## Crystals that contain iron: volume per atom, formation energy and maximum atomic spin moment

For 7 crystals that contain iron, volume per atom, formation energy and maximum atomic spin moment were calculated with PBE in VASP, and the table gives the results. Mean atomic masses come from the formulas, not from the calculations.

<table>
<tr><th>crystal</th><th>volume per atom (Å³)</th><th>mean atomic mass (u)</th><th>formation energy (eV/atom)</th><th>max. spin moment of an atom (μB)</th></tr>
<tr><td>La4Fe3Sn8 (Pmm2)</td><td>25.63</td><td>111.5</td><td>-0.44</td><td>1.9</td></tr>
<tr><td>YFe10Re2 (Immm)</td><td>13.12</td><td>78.4</td><td>-0.04</td><td>2.5</td></tr>
<tr><td>La2MnFeO6 (P4/mmm)</td><td>11.69</td><td>48.5</td><td>-2.50</td><td>3.2</td></tr>
<tr><td>TiFe2Pt3Rh2 (Ibam)</td><td>14.43</td><td>118.8</td><td>-0.39</td><td>2.9</td></tr>
<tr><td>Al2FeF9 (P-3m1)</td><td>12.97</td><td>23.4</td><td>-3.06</td><td>4.2</td></tr>
<tr><td>TlFe3Te3 (P6_3/m)</td><td>23.54</td><td>107.8</td><td>-0.13</td><td>2.2</td></tr>
<tr><td>Sr4Fe5P5 (Cmcm)</td><td>19.54</td><td>56.0</td><td>-0.47</td><td>2.5</td></tr>
</table>

Of all entries, Al2FeF9 has the largest maximum atomic spin moment (4.2 μB) and La4Fe3Sn8 the smallest (1.9 μB). A larger volume per atom tends to go with a smaller maximum atomic spin moment, with some exceptions.

The tendency fails for TiFe2Pt3Rh2 and YFe10Re2: volume per atom 14.43 Å³ against 13.12 Å³, maximum atomic spin moment 2.9 μB against 2.5 μB. The crystal with the larger volume per atom, TiFe2Pt3Rh2, has the larger maximum atomic spin moment. YFe10Re2 and Al2FeF9 match in volume per atom (13.12 Å³ against 12.97 Å³) but not in maximum atomic spin moment (2.5 μB against 4.2 μB). PBE usually gives volumes slightly larger than measured, and so densities slightly too low.